**Point defects in crystals that contain tellurium: maximum gap near the Fermi level and change in volume per atom**

Calculations with LDA in SIESTA gave the maximum gap near the Fermi level and change in volume per atom of 8 point defects in crystals that contain tellurium shown in the table.

| crystal | crystal structure | defect | max. gap near the Fermi level (eV) | change in volume (%) |
|---|---|---|---|---|
| Zn3Cd2Te5 | I-4m2 | 20% I | 0.49 | 5.689 |
| ZnCdTe2 | P-4m2 | 12.5% Bi | 0.96 | 2.580 |
| CdCu2SnTe4 | I-42m | Mg-doped, cell of 32 atoms | 0.51 | 2.478 |
| ZnGaInTe4 | I-4 | Ag-doped, cell of 35 atoms | 0.86 | -0.289 |
| GeSb2Te4 | R3m | Se-doped, cell of 28 atoms | 0.20 | -0.901 |
| ZnTe | wurtzite | Ge-doped, cell of 36 atoms | 1.11 | -1.398 |
| BiSbTeSe2 | R3m | 14.3% As | 0.23 | -1.471 |
| Ge2Sb2Te5 | P-3m1 | 20% Cl | 0.51 | -2.601 |

No clear dependence of maximum gap near the Fermi level on change in volume per atom is apparent in these data. Mean maximum gap near the Fermi level: 0.85 eV for the 4 crystals that contain zinc, 0.36 eV for the rest.